## Calculated ionisation energy, electron affinity and minimum direct gap for films with (110) faces

For 14 films with (110) faces, the ionisation energy, electron affinity and minimum direct gap below were calculated with r2SCAN in VASP 6.6.1.

```
crystal,crystal structure,film,ionisation energy (eV),electron affinity (eV),minimum direct gap (eV)
AlAs(110),zinc blende,6.0 Å,5.602,4.981,0.8
ZnF2(110),rutile,6.8 Å,8.700,4.696,4.0
GaP(110),zinc blende,9.6 Å,5.558,4.301,1.9
Ga3AsN2(110),Cmc2_1,10.3 Å,5.631,4.093,1.7
CuPN2(110),I-42d,4.6 Å,5.597,3.977,1.6
AgGaS2(110),I-42d,6.0 Å,6.168,3.810,2.4
TiRhAs(110),half-Heusler,4.1 Å,4.227,3.794,0.6
SiGeO4(110),C222_1,14.9 Å,8.608,3.679,5.0
CuI(110),zinc blende,14.8 Å,4.818,2.882,1.9
MgZnO2(110),P4/mmm,12.7 Å,4.612,2.686,3.4
Cs2PtH3F3(110),Fmm2,6.2 Å,5.687,2.539,3.1
Cs3AlF6(110),Fm-3m,9.8 Å,6.955,1.207,5.8
CsCl(110),CsCl type,8.4 Å,5.648,0.592,5.1
RbNaF2(110),P4/mmm,10.6 Å,5.797,0.485,5.3
```

The ionisation energy ranges from 4.227 eV for TiRhAs(110) to 8.700 eV for ZnF2(110). Minimum direct gap and ionisation energy mostly rise together here. Compare MgZnO2(110) and Ga3AsN2(110): the minimum direct gap is 3.4 eV against 1.7 eV, the ionisation energy 4.612 eV against 5.631 eV, so MgZnO2(110) combines a larger minimum direct gap with an ionisation energy that is lower. Another pair runs against the tendency: CuI(110) has the larger minimum direct gap (1.9 eV, against 0.8 eV for AlAs(110)) but the lower ionisation energy (4.818 eV, against 5.602 eV). SiGeO4(110) (5.0 eV) and CsCl(110) (5.1 eV) nearly match in minimum direct gap. In ionisation energy they differ clearly, 8.608 eV against 5.648 eV.